### Calculated defect formation energy, outward shift of the neighbours and maximum shift of a host atom for gallium vacancies

The defect formation energy, outward shift of the neighbours and maximum shift of a host atom given below for 9 gallium vacancies come from calculations with SevenNet-0+D3(BJ) in SevenNet.

```
crystal      crystal structure                                                defect  defect formation energy (eV)  mean outward shift of neighbours (Å)  max. shift of a host atom (Å)
GaInSeS                  P-3m1                          Ga vacancy, cell of 31 atoms                         1.636                                −0.524                          1.251
Ga2TeSe                  P-6m2  Ga vacancy (next to 1 Ga and 3 Se), cell of 31 atoms                         1.820                                −0.522                          1.183
Ga8Sb2As3P3                 Pm            Ga vacancy (site 6 of 8), cell of 31 atoms                         1.643                                −0.324                          0.528
Al2GaBN4                  Aem2                          Ga vacancy, cell of 31 atoms                         6.914                                 0.205                          0.364
GaInAsP                    R3m                          Ga vacancy, cell of 27 atoms                         2.222                                −0.323                          0.363
GaAlP2                     R3m                          Ga vacancy, cell of 27 atoms                         2.918                                −0.340                          0.360
GaSb               zinc blende                          Ga vacancy, cell of 31 atoms                         1.073                                −0.319                          0.319
Sc2AlGaN4                  I-4                          Ga vacancy, cell of 31 atoms                         7.170                                 0.254                          0.256
AlGa2N3                  I-4m2                          Ga vacancy, cell of 29 atoms                         7.972                                 0.075                          0.090
```

On the whole, crystals with a larger maximum shift of a host atom tend to have a smaller outward shift of the neighbours, although the trend is not without exceptions. The Ga vacancy in Al2GaBN4 and the Ga vacancy in GaAlP2 go against this tendency: with a maximum shift of a host atom of 0.364 Å, the Ga vacancy in Al2GaBN4 exceeds the Ga vacancy in GaAlP2 (0.360 Å) in this respect, yet its outward shift of the neighbours, 0.205 Å, is larger than that of the Ga vacancy in GaAlP2, −0.340 Å. The 4 crystals that contain aluminium have a mean maximum shift of a host atom of 0.268 Å, compared with 0.729 Å for the others. The defects here carry no charge, and their energies assume exchange of atoms with the pure elements.